For 12 crystals of space group Pmmm that contain aluminium, the formation energy, lattice parameter a and density of states near the Fermi level are given in the following table. The values were obtained from calculations with PBE in Quantum ESPRESSO 7.5.

| crystal | formation energy (eV/atom) | a (Å) | DOS within 0.2 eV of the Fermi level (states/eV per atom) |
|---|---|---|---|
| AlIn3Sb3As | 0.0103 | 4.0484 | 0.515 |
| TiAlCoNi | −0.4964 | 2.8750 | 0.840 |
| Ti3Al5 | −0.4203 | 3.9163 | 0.592 |
| Mn2ZnAl4Ni | −0.2681 | 2.8008 | 0.424 |
| TiAlCoCu | −0.3126 | 2.9857 | 0.799 |
| AlCuAgPt | −0.3541 | 3.6308 | 0.381 |
| Nb3Al5 | −0.3192 | 3.8631 | 0.551 |
| Ta2AlCu | −0.0727 | 2.8384 | 0.518 |
| Ta2Al3Ru3 | −0.4364 | 3.0973 | 0.474 |
| Ta3Al5 | −0.2229 | 3.8628 | 0.508 |
| AlIn3AsP3 | −0.0555 | 3.8485 | 0.525 |
| Mn2Al4NiHg | −0.1422 | 2.8570 | 0.482 |

For AlIn3Sb3As, the lattice parameter a is largest in the table, at 4.0484 Å. For Mn2ZnAl4Ni, it is smallest, at 2.8008 Å. No clear relation between density of states near the Fermi level and lattice parameter a can be seen in this table. AlIn3Sb3As and Ta2AlCu have nearly the same density of states near the Fermi level, 0.515 states/eV per atom and 0.518 states/eV per atom, but clearly different values of lattice parameter a: 4.0484 Å for AlIn3Sb3As and 2.8384 Å for Ta2AlCu. If only the 3 crystals that contain nickel are considered, a mean lattice parameter a of 2.8443 Å is obtained, compared with 3.5657 Å for the remaining crystals.